We calculated the formation energy, mean nearest-neighbour distance and density of 8 crystals that contain gallium with LDA, using CP2K 2026.2. The results are listed below. Mean atomic masses need no calculation of the kind above. They are read off the chemical formula.

| crystal | structure | mean atomic mass (u) | formation energy (eV/atom) | mean nearest-neighbour distance (Å) | density (g/cm³) |
|---|---|---|---|---|---|
| Ga4In4BiSb3As4 | R3m | 100.8 | −0.1542 | 2.534 | 5.961 |
| Al2Ga3InSb6 | P3m1 | 92.4 | −0.1462 | 2.640 | 5.295 |
| Ga4Te3Se3 | Cm | 89.9 | −0.2481 | 2.604 | 6.177 |
| AlGa2InP4 | Cm | 50.6 | −0.3992 | 2.364 | 4.002 |
| ScAlGa2In2N6 | P1 | 43.8 | −0.9449 | 1.957 | 5.735 |
| GaN | WC type | 41.9 | 0.1418 | 2.147 | 7.077 |
| Sc2AlGaN4 | R3m | 30.3 | −1.6524 | 2.122 | 5.144 |
| GaB3P2N2 | P-6m2 | 24.0 | 0.0325 | 1.763 | 3.026 |

There is a tendency for the mean atomic mass to be higher when the mean nearest-neighbour distance is larger. Al2Ga3InSb6 and Ga4In4BiSb3As4 run counter to this tendency. The mean nearest-neighbour distance of Al2Ga3InSb6 (2.640 Å) exceeds that of Ga4In4BiSb3As4 (2.534 Å), whereas the mean atomic mass of Al2Ga3InSb6 (92.4 u) is lower than that of Ga4In4BiSb3As4 (100.8 u). LDA usually gives volumes slightly smaller than measured, and so densities slightly too high.